### Computed electron affinity, band gap and ionisation energy across films that contain aluminium

The table below lists the electron affinity, band gap and ionisation energy of 6 films that contain aluminium, all calculated with PBE+D2 in Quantum ESPRESSO. Before these calculations, all structures were relaxed with PBEsol.

| crystal | crystal structure | film | electron affinity (eV) | band gap (eV) | ionisation energy (eV) |
|---|---|---|---|---|---|
| NaLiAl2O4(010) | C2/m | 7.1 Å | 2.13 | 3.122 | 5.25 |
| Al2SbP(11-20) | R3m | 8.2 Å | 4.25 | 0.891 | 5.14 |
| Al2SbAs(11-20) | P3m1 | 10.4 Å | 3.95 | 1.050 | 5.00 |
| AlSb(10-10) | wurtzite | 15.1 Å | 3.84 | 0.973 | 4.81 |
| AlN(10-10) | wurtzite | 8.1 Å | 3.09 | 2.557 | 5.64 |
| Al3P2N(11-20) | P3m1 | 7.2 Å | 3.96 | 1.576 | 5.53 |

The largest band gap in the table belongs to NaLiAl2O4(010) (3.122 eV), the smallest band gap to Al2SbP(11-20) (0.891 eV). There is a rough trend that the electron affinity is smaller where the band gap is larger. The trend breaks for Al3P2N(11-20) and AlSb(10-10). Al3P2N(11-20) has a band gap of 1.576 eV and AlSb(10-10) one of 0.973 eV, yet the electron affinity is 3.96 eV for Al3P2N(11-20) and 3.84 eV for AlSb(10-10), so larger for Al3P2N(11-20). Crystals that contain antimony (3 of them) have a mean band gap of 0.971 eV, compared with 2.418 eV for the others.